Computed band gaps for crystals that contain lead

We calculated the band gaps of 9 crystals that contain lead with PBE+U, running the calculations in Quantum ESPRESSO. The table gathers the results. The geometry of each crystal comes from an earlier relaxation with PBE, a separate method. Unlike the other values, the mean atomic mass is simply worked out from the formula of each crystal.

| crystal | mean atomic mass (u) | band gap (eV) |
|---|---|---|
| BaCaTi4Pb2O12 (Amm2) | 48.8 | 2.52 |
| SrTi2PbO6 (P4/mmm) | 48.7 | 2.19 |
| SnPbO3 (cubic perovskite) | 74.8 | 1.01 |
| Ba3Ti4PbO12 (I4mm) | 50.1 | 2.44 |
| BaTi2PbO6 (P4mm) | 53.6 | 2.41 |
| CuPbOF (P4/nmm) | 76.4 | 0.86 |
| CaTi2PbO6 (Pmm2) | 43.9 | 2.65 |
| Cu2PbO2 (C2/c) | 73.3 | 1.08 |
| PbTiO3 (P4mm) | 60.6 | 2.51 |

In this table, band gap and mean atomic mass tend to pull against each other, with a larger band gap in most cases pairing with a lower mean atomic mass. Not every pair follows this rule. PbTiO3 has a larger band gap than SrTi2PbO6 (2.51 eV against 2.19 eV), yet its mean atomic mass is higher: 60.6 u against 48.7 u.